### Calculated mean nearest-neighbour distance and density of crystals that contain potassium

Using UPET 0.3.1, I obtained the mean nearest-neighbour distance and density of 15 crystals that contain potassium at the PET-MAD-S 1.6 level. These calculated values are listed in the table. The mean atomic mass is given for reference and comes from the chemical formula, not from any calculation.

```json
[
  {"crystal": "KNa2S3", "structure": "Amm2", "mean atomic mass (u)": 30, "mean nearest-neighbour distance (Å)": 2.541, "density (g/cm³)": 2.00},
  {"crystal": "K2SnPbI6", "structure": "P4/mmm", "mean atomic mass (u)": 117, "mean nearest-neighbour distance (Å)": 3.355, "density (g/cm³)": 3.96},
  {"crystal": "K2GeF6", "structure": "P-3m1", "mean atomic mass (u)": 29, "mean nearest-neighbour distance (Å)": 2.029, "density (g/cm³)": 3.51},
  {"crystal": "KBi2", "structure": "cubic Laves", "mean atomic mass (u)": 152, "mean nearest-neighbour distance (Å)": 3.557, "density (g/cm³)": 7.05},
  {"crystal": "K2TaVO6", "structure": "P4/mmm", "mean atomic mass (u)": 41, "mean nearest-neighbour distance (Å)": 2.080, "density (g/cm³)": 5.67},
  {"crystal": "RbKAs2F12", "structure": "P-1", "mean atomic mass (u)": 31, "mean nearest-neighbour distance (Å)": 1.886, "density (g/cm³)": 3.63},
  {"crystal": "K2HgCl2F2", "structure": "I4/mmm", "mean atomic mass (u)": 55, "mean nearest-neighbour distance (Å)": 2.402, "density (g/cm³)": 3.36},
  {"crystal": "KTlBr2", "structure": "P-3m1", "mean atomic mass (u)": 101, "mean nearest-neighbour distance (Å)": 3.318, "density (g/cm³)": 4.53},
  {"crystal": "K2TeBr6", "structure": "Fm-3m", "mean atomic mass (u)": 76, "mean nearest-neighbour distance (Å)": 2.950, "density (g/cm³)": 3.67},
  {"crystal": "K4PdPt", "structure": "R-3m", "mean atomic mass (u)": 76, "mean nearest-neighbour distance (Å)": 3.271, "density (g/cm³)": 3.46},
  {"crystal": "KNa3Au8", "structure": "P3m1", "mean atomic mass (u)": 140, "mean nearest-neighbour distance (Å)": 2.935, "density (g/cm³)": 11.08},
  {"crystal": "K2SnCl6", "structure": "Fm-3m", "mean atomic mass (u)": 46, "mean nearest-neighbour distance (Å)": 2.687, "density (g/cm³)": 2.72},
  {"crystal": "KZnSb", "structure": "P-6m2", "mean atomic mass (u)": 75, "mean nearest-neighbour distance (Å)": 2.977, "density (g/cm³)": 4.01},
  {"crystal": "KI", "structure": "Cmcm", "mean atomic mass (u)": 83, "mean nearest-neighbour distance (Å)": 3.513, "density (g/cm³)": 3.32},
  {"crystal": "KSbO3", "structure": "R-3", "mean atomic mass (u)": 42, "mean nearest-neighbour distance (Å)": 2.120, "density (g/cm³)": 4.49}
]
```

I observe a general tendency for the mean nearest-neighbour distance to be larger in crystals whose mean atomic mass is higher, with some exceptions. An exception is KNa3Au8: its mean atomic mass of 140 u is higher than that of K4PdPt (76 u), but its mean nearest-neighbour distance is smaller, 2.935 Å compared with 3.271 Å. In this set, the mean nearest-neighbour distance is largest for KBi2 and smallest for RbKAs2F12, at 3.557 Å and 1.886 Å respectively.